The values in the table below are the densities of states near the Fermi level of 6 crystals that contain chromium, calculated with revTPSS using VASP. I should add that the structures used here had already been relaxed with PBE. The mean atomic mass in the table is not a result of the calculations but follows directly from the formula.

| crystal | structure | DOS within 0.2 eV of the Fermi level (states/eV per atom) | mean atomic mass (u) |
|---|---|---|---|
| CrFeB8 | C2/m | 0.1 | 19.43 |
| TiCrN2 | P4/mmm | 0.3 | 31.97 |
| ZrCrN2 | P4/mmm | 0.4 | 42.81 |
| Cr2PdRuP4 | P-3m1 | 0.6 | 54.42 |
| Cr3Fe3Sn2 | P-6m2 | 0.6 | 70.12 |
| CrSe | wurtzite | 0.7 | 65.48 |

The density of states near the Fermi level and the mean atomic mass broadly go together here, so that a higher density of states near the Fermi level usually comes with a higher mean atomic mass. An example that does not follow the pattern is CrSe, whose density of states near the Fermi level of 0.7 states/eV per atom exceeds the 0.6 states/eV per atom of Cr3Fe3Sn2, while the mean atomic mass of CrSe (65.48 u) is lower than that of Cr3Fe3Sn2 (70.12 u). The highest density of states near the Fermi level belongs to CrSe and the lowest density of states near the Fermi level belongs to CrFeB8, with values of 0.7 states/eV per atom and 0.1 states/eV per atom.